Table of entropy at 298 K and transverse speed of sound for crystals of three elements

For 14 crystals of three elements, we calculated the entropy at 298 K and transverse speed of sound with PBEsol, using VASP 6.6.1, and collect the results in the following table.

| crystal | structure | entropy at 298 K (J/(K·mol of atoms)) | transverse speed of sound (km/s) |
|---|---|---|---|
| TaNbW2 | P4/mmm | 33 | 2.3 |
| Fe2Se3S | Pm | 23 | 4.0 |
| In4SbN3 | P-43m | 31 | 1.9 |
| Nb2As3P | Cm | 27 | 3.7 |
| ZrTi2C3 | I4/mmm | 15 | 5.6 |
| Cs3RbBr4 | Pm-3m | 58 | 1.3 |
| Rb3KCl4 | Pm-3m | 46 | 1.8 |
| ScAlN2 | R-3m | 13 | 6.1 |
| TiSi3O8 | Pmmm | 11 | 6.3 |
| YB2C2 | P4/mbm | 12 | 5.4 |
| Li3BrO | Pm-3m | 22 | 3.5 |
| AlNiCu | P3m1 | 30 | 2.9 |
| CsRb2Cl3 | P-3m1 | 49 | 1.7 |
| SrPb3F8 | Pm-3m | 34 | 1.9 |

In most cases, a higher transverse speed of sound goes together with a lower entropy at 298 K. The trend does not hold for TaNbW2 and In4SbN3. Although TaNbW2 has the higher transverse speed of sound of the two (2.3 km/s against 1.9 km/s), its entropy at 298 K is higher than that of In4SbN3 (33 J/(K·mol of atoms) against 31 J/(K·mol of atoms)).

The 3 crystals that contain rubidium have a mean transverse speed of sound of 1.6 km/s, compared with 4.0 km/s for the remaining crystals. The transverse speed of sound ranges from 1.3 km/s for Cs3RbBr4 to 6.3 km/s for TiSi3O8.